A table of density of states near the Fermi level and defect formation energy for point defects in crystals that contain gallium

For this exercise we take 7 point defects in crystals that contain gallium and tabulate their density of states near the Fermi level and defect formation energy, values that were calculated with r2SCAN using VASP 6.6.1.

| crystal | crystal structure | defect | DOS within 0.4 eV of the Fermi level (states/eV per atom) | defect formation energy (eV) |
|---|---|---|---|---|
| LaGa3Pd2 | P6/mmm | Ga-on-Pd antisite, cell of 36 atoms | 0.36 | 1.11 |
| SrGa2Au2 | P4/nmm | Ga vacancy (5-fold site), cell of 29 atoms | 0.42 | 1.15 |
| Mg6GaSb | Pmm2 | Sb vacancy, cell of 31 atoms | 0.40 | 1.25 |
| GaIn2Sb3 | P3m1 | In-on-Sb antisite (next to 4 In), cell of 24 atoms | 0.19 | 1.40 |
| GaInP2 | R-3m | In vacancy, cell of 27 atoms | 0.50 | 2.02 |
| ZrTi2Ga4 | I4/mmm | Ti vacancy, cell of 27 atoms | 0.61 | 2.16 |
| Ga2SbAs | R3m | Sb vacancy, cell of 51 atoms | 0.09 | 2.74 |

The defect formation energy ranges from 1.11 eV for the Ga-on-Pd antisite in LaGa3Pd2 up to 2.74 eV for the Sb vacancy in Ga2SbAs. In this set of crystals, knowing the density of states near the Fermi level tells us little about the defect formation energy. In what follows the defects are neutral, and the energies assume that atoms are exchanged with the pure elements.